### Point defects in crystals that contain sulfur: density of states near the Fermi level and defect formation energy

Here we list 10 point defects in crystals that contain sulfur together with their density of states near the Fermi level and defect formation energy. The values are results of r2SCAN+D3(BJ) calculations that we run in VASP.

```
crystal	crystal structure	defect	DOS within 0.4 eV of the Fermi level (states/eV per atom)	defect formation energy (eV)
VMoSe2S2	P-6m2	Se-on-Mo antisite, cell of 24 atoms	0.402	5.720
TaPt3Se4S4	P3m1	Se vacancy (site 4 of 4), cell of 35 atoms	0.302	1.886
NbWS4	Pmma	W-on-Nb antisite, cell of 24 atoms	0.355	0.849
Zr3PtTe4S4	Pm	Pt-on-Zr antisite (site 1 of 3), cell of 24 atoms	0.175	3.651
Ta2PdSe3S3	Cm	S vacancy (site 3 of 3), cell of 26 atoms	0.169	2.711
NbW2MoS8	Pmm2	S vacancy (site 3 of 4), cell of 23 atoms	0.168	2.960
HfTaTe2S2	P3m1	Ta-on-Te antisite (next to 3 Ta), cell of 24 atoms	0.375	3.151
Ta2WMoS8	Pmm2	S vacancy (next to 1 Mo and 2 Ta), cell of 23 atoms	0.327	3.273
Pt3SnSe6S2	P3m1	Se vacancy (site 5 of 6), cell of 35 atoms	0.177	2.126
TiNb2PtS8	P3m1	Pt-on-S antisite (site 5 of 8), cell of 36 atoms	0.390	2.357
```

The density of states near the Fermi level does not follow the defect formation energy in any clear way here. For defect formation energy, the values run between 0.849 eV for the W-on-Nb antisite in NbWS4 and 5.720 eV for the Se-on-Mo antisite in VMoSe2S2. We treat the defects as neutral and compute their energies for atom exchange with the pure elements.